Crystals that contain germanium: calculated densities of states near the Fermi level

The densities of states near the Fermi level in this table belong to 11 crystals that contain germanium and result from calculations with WC in Quantum ESPRESSO. You start from structures that were already relaxed with r2SCAN. Note the difference in origin: the calculations give the other values, while the formula gives the mean atomic mass.

```json
[
  {"crystal": "Pt2SiGe (Pmc2_1)", "DOS within 0.2 eV of the Fermi level (states/eV per atom)": 0.245, "mean atomic mass (u)": 123},
  {"crystal": "NbW2Si4Ge2 (C2/m)", "DOS within 0.2 eV of the Fermi level (states/eV per atom)": 0.287, "mean atomic mass (u)": 80},
  {"crystal": "Si4GeSn3 (P2)", "DOS within 0.2 eV of the Fermi level (states/eV per atom)": 0.041, "mean atomic mass (u)": 68},
  {"crystal": "ScNiGe (P-62m)", "DOS within 0.2 eV of the Fermi level (states/eV per atom)": 0.597, "mean atomic mass (u)": 59},
  {"crystal": "W2MoSi4Ge2 (C2/m)", "DOS within 0.2 eV of the Fermi level (states/eV per atom)": 0.116, "mean atomic mass (u)": 80},
  {"crystal": "SiGe2C (Cm)", "DOS within 0.2 eV of the Fermi level (states/eV per atom)": 0.166, "mean atomic mass (u)": 46},
  {"crystal": "Si5GeC4 (Imm2)", "DOS within 0.2 eV of the Fermi level (states/eV per atom)": 0.080, "mean atomic mass (u)": 26},
  {"crystal": "Si4Ge4SnC (R3m)", "DOS within 0.2 eV of the Fermi level (states/eV per atom)": 0.087, "mean atomic mass (u)": 53},
  {"crystal": "SiGe3C2 (P3m1)", "DOS within 0.2 eV of the Fermi level (states/eV per atom)": 0.205, "mean atomic mass (u)": 45},
  {"crystal": "GePbP2 (I-42d)", "DOS within 0.2 eV of the Fermi level (states/eV per atom)": 0.040, "mean atomic mass (u)": 85},
  {"crystal": "ZrTaV2Ge2 (P4mm)", "DOS within 0.2 eV of the Fermi level (states/eV per atom)": 0.435, "mean atomic mass (u)": 87}
]
```

The density of states near the Fermi level ranges from 0.040 states/eV per atom for GePbP2 up to 0.597 states/eV per atom for ScNiGe. If you sort by mean atomic mass, the densities of states near the Fermi level come out with no clear pattern. Averaged over the 8 crystals that contain silicon, the density of states near the Fermi level comes to 0.153 states/eV per atom. The other crystals give a mean of 0.357 states/eV per atom.